Summary of density of states near the Fermi level, Fermi velocity, mean nearest-neighbour distance and density for crystals of two elements

Listed below are 14 crystals of two elements together with their density of states near the Fermi level, Fermi velocity, mean nearest-neighbour distance and density. Each value comes from a calculation with BLYP in Quantum ESPRESSO 7.5.

```
crystal  structure  DOS within 0.2 eV of the Fermi level (states/eV per atom)  mean Fermi velocity (×10⁵ m/s)  mean nearest-neighbour distance (Å)  density (g/cm³)
AlC       P6_3/mmc                                                      0.572                            4.91                                 2.02              2.7
TiH2      fluorite                                                      0.626                            1.82                                 1.94              3.7
TiC      rock salt                                                      0.151                            5.59                                 2.19              4.7
VC        P6_3/mmc                                                      0.718                            3.50                                 2.02              4.8
VB2         P6/mmm                                                      0.456                            4.44                                 1.93              5.0
TiN      rock salt                                                      0.458                            6.55                                 2.15              5.2
AlNi     CsCl type                                                      0.422                            7.09                                 2.53              5.7
VN       rock salt                                                      0.948                            3.92                                 2.09              5.9
NbC       P6_3/mmc                                                      0.485                            5.56                                 2.17              6.3
ZrN      rock salt                                                      0.359                            9.62                                 2.33              6.9
MoB2        P6/mmm                                                      0.549                            5.86                                 1.99              7.1
TaC       P6_3/mmc                                                      0.445                            6.03                                 2.16             11.8
HfRu     CsCl type                                                      0.277                            6.08                                 2.84             13.1
HfN      rock salt                                                      0.326                           10.31                                 2.30             13.2
```

- The mean nearest-neighbour distance ranges from 1.93 Å for VB2 to 2.84 Å for HfRu.
- The Fermi velocity and the mean nearest-neighbour distance mostly move in the same direction. A crystal with a higher Fermi velocity usually also has a larger mean nearest-neighbour distance.
- Comparing TiN with TiC shows an exception. The Fermi velocity of TiN is higher (6.55 ×10⁵ m/s against 5.59 ×10⁵ m/s), while its mean nearest-neighbour distance is smaller (2.15 Å against 2.19 Å).
- Moving one element down its group does not change the mean nearest-neighbour distance in one direction here: TiN 2.15 Å, ZrN 2.33 Å, HfN 2.30 Å.